**Computed values for films with (110) faces: density of states near the Fermi level and mean nearest-neighbour distance**

For 17 films with (110) faces I ran PBEsol calculations in GPAW 26.7.0. The table shows the resulting density of states near the Fermi level and mean nearest-neighbour distance.

<table>
<tr><th>crystal</th><th>crystal structure</th><th>film</th><th>DOS within 0.2 eV of the Fermi level (states/eV per atom)</th><th>mean nearest-neighbour distance (Å)</th></tr>
<tr><td>Si2C(110)</td><td>Imma</td><td>7.6 Å</td><td>0.20</td><td>1.785</td></tr>
<tr><td>TiGa(110)</td><td>P4/mmm</td><td>9.8 Å</td><td>0.82</td><td>2.751</td></tr>
<tr><td>Hf2Au(110)</td><td>–</td><td>9 Å, Au at the surface</td><td>1.32</td><td>2.862</td></tr>
<tr><td>NaBi(110)</td><td>P4/mmm</td><td>7.2 Å</td><td>0.90</td><td>3.361</td></tr>
<tr><td>Ga6Cu5Pt4(110)</td><td>–</td><td>10 Å, Pt at the surface</td><td>0.47</td><td>2.450</td></tr>
<tr><td>Li2AlAg(110)</td><td>F-43m</td><td>11.0 Å</td><td>0.39</td><td>2.630</td></tr>
<tr><td>HfRu(110)</td><td>–</td><td>11 Å, Hf at the surface</td><td>0.59</td><td>2.722</td></tr>
<tr><td>Ni2SiGe(110)</td><td>Pmm2</td><td>4.5 Å</td><td>0.39</td><td>2.333</td></tr>
<tr><td>CdSe(110)</td><td>rock salt</td><td>8.0 Å</td><td>0.08</td><td>2.652</td></tr>
<tr><td>FeCo(110)</td><td>–</td><td>10 Å, Fe at the surface</td><td>0.66</td><td>2.392</td></tr>
<tr><td>SrZn2N2(110)</td><td>P2/m</td><td>7.6 Å</td><td>0.16</td><td>2.041</td></tr>
<tr><td>W6C5(110)</td><td>C2/m</td><td>8.7 Å</td><td>0.37</td><td>2.022</td></tr>
<tr><td>Al2CoNi(110)</td><td>P4/mmm</td><td>6.0 Å</td><td>0.68</td><td>2.426</td></tr>
<tr><td>ZnAl2AgPd2(110)</td><td>–</td><td>8 Å, Ag at the surface</td><td>0.42</td><td>2.512</td></tr>
<tr><td>Pd(110)</td><td>fcc</td><td>12.3 Å</td><td>2.26</td><td>2.693</td></tr>
<tr><td>WMoSi3Ge(110)</td><td>P4mm</td><td>4.6 Å</td><td>0.78</td><td>2.529</td></tr>
<tr><td>PtRh(110)</td><td>P4/mmm</td><td>7.7 Å</td><td>1.62</td><td>2.678</td></tr>
</table>

Of all the entries, NaBi(110) comes out with the largest mean nearest-neighbour distance (3.361 Å), while the smallest mean nearest-neighbour distance belongs to Si2C(110) (1.785 Å). The density of states near the Fermi level and the mean nearest-neighbour distance follow each other fairly well: a higher density of states near the Fermi level mostly means a larger mean nearest-neighbour distance, with some exceptions. One case that doesn't fit is FeCo(110) compared with CdSe(110). The density of states near the Fermi level of FeCo(110) is 0.66 states/eV per atom and that of CdSe(110) is 0.08 states/eV per atom, but the mean nearest-neighbour distance of FeCo(110) (2.392 Å) is smaller than the 2.652 Å of CdSe(110).